## Calculated refractive index and density for crystals that contain oxygen

Listed here are 18 crystals that contain oxygen with their refractive index and density, as calculated with PBEsol in the unnamed code.

| crystal | long-wavelength refractive index | density (g/cm³) |
|---|---|---|
| NaLiCO3 (P6_3/mmc) | 1.532 | 2.09 |
| Na3LiC2O6 (P-6m2) | 1.525 | 2.24 |
| SnSiO4 (F-43m) | 1.502 | 2.61 |
| Li3Al2GaO6 (Cm) | 1.821 | 3.23 |
| Mg2Al3GaO8 (Cm) | 1.828 | 4.01 |
| MgZnO2 (R3m) | 1.985 | 4.26 |
| Mg2AlGa3O8 (Cm) | 1.930 | 4.85 |
| SnO2 (P3_221) | 1.977 | 5.00 |
| RbKNb2O6 (I4mm) | 2.386 | 5.15 |
| YScNb2O8 (I-4) | 2.301 | 5.42 |
| K2TaNbO6 (Cm) | 2.348 | 5.84 |
| Ba2ZrTiO6 (Fm-3m) | 2.382 | 6.27 |
| BaZrO3 (cubic perovskite) | 2.221 | 6.28 |
| ZrSnO4 (I4_1/a) | 2.311 | 6.67 |
| La2O3 (P-3m1) | 2.211 | 6.78 |
| Ta2O5 (Pmmn) | 2.301 | 7.61 |
| HfSn3O8 (I-42m) | 2.306 | 8.09 |
| ZrHfO4 (Pmmn) | 2.320 | 8.38 |

Of the crystals listed, ZrHfO4 has the highest density, 8.38 g/cm³, and NaLiCO3 the lowest, 2.09 g/cm³. I see a general tendency for the refractive index to be higher in crystals whose density is higher. The refractive index of Ta2O5 is lower than that of RbKNb2O6 (2.301 against 2.386), even though Ta2O5 has the higher density (7.61 g/cm³ against 5.15 g/cm³). A mean density of 2.52 g/cm³ for the 3 crystals that contain lithium stands against a mean of 5.81 g/cm³ for all others.